Calculations with HSE06 in VASP have given us the ionisation energy, electron affinity and minimum direct gap of 10 sheets that contain tellurium, which are set out in the table below. Structural relaxation had already been carried out with r2SCAN+D3(BJ) before these values were calculated.

| crystal | form | ionisation energy (eV) | electron affinity (eV) | minimum direct gap (eV) |
|---|---|---|---|---|
| Sb2Te3 | 2 layers | 5.00 | 4.277 | 0.72 |
| BiSbTe2Se | 2 layers | 5.27 | 4.441 | 0.86 |
| Bi2Te3 | 3 layers | 5.36 | 4.430 | 0.93 |
| Bi2Te2S | 2 layers | 5.57 | 4.489 | 1.12 |
| Sb2TeSe2 | turned 180°, Se over Se | 5.65 | 4.587 | 1.13 |
| ThTe3 | 2 layers | 5.92 | 4.659 | 1.36 |
| Bi4Sb2Te9 | single layer | 5.46 | 4.320 | 1.40 |
| InTe | turned 180°, Te over a hollow | 5.40 | 3.807 | 1.62 |
| MoTeSe | 2 layers | 5.32 | 3.744 | 1.66 |
| WMoTeSe3 | 2 layers | 4.96 | 3.520 | 1.69 |

The electron affinity ranges from 3.520 eV for WMoTeSe3 up to 4.659 eV for ThTe3. In most cases, the crystals whose ionisation energy is higher are also those whose electron affinity is larger. This tendency does not hold everywhere. InTe has a higher ionisation energy than BiSbTe2Se (5.40 eV against 5.27 eV), yet its electron affinity of 3.807 eV is smaller than the 4.441 eV of BiSbTe2Se.